This table contains 9 crystals of the ReO3 type. Their elastic constant C44 and lattice parameter a were not taken from experiment but calculated with PET-MAD-S 1.6 in UPET 0.3.1.

| crystal | C44 (GPa) | a (Å) |
|---|---|---|
| AlF3 | 51 | 3.599 |
| OsO3 | 83 | 3.732 |
| TcO3 | 76 | 3.732 |
| ReO3 | 76 | 3.746 |
| MoO3 | 60 | 3.791 |
| WO3 | 63 | 3.796 |
| ScF3 | 19 | 4.030 |
| InF3 | 14 | 4.132 |
| YF3 | 9 | 4.347 |

The lattice parameter a and the elastic constant C44 largely run in opposite directions: the higher the elastic constant C44, the smaller the lattice parameter a in most cases. An exception to this tendency is ReO3: its elastic constant C44 is higher than that of AlF3 (76 GPa against 51 GPa), yet its lattice parameter a is larger (3.746 Å against 3.599 Å).

At the upper end of the range of lattice parameter a lies YF3 with 4.347 Å. At the lower end lies AlF3 with 3.599 Å. The average lattice parameter a differs between the 5 crystals that contain oxygen (3.759 Å) and the rest of the table (4.027 Å).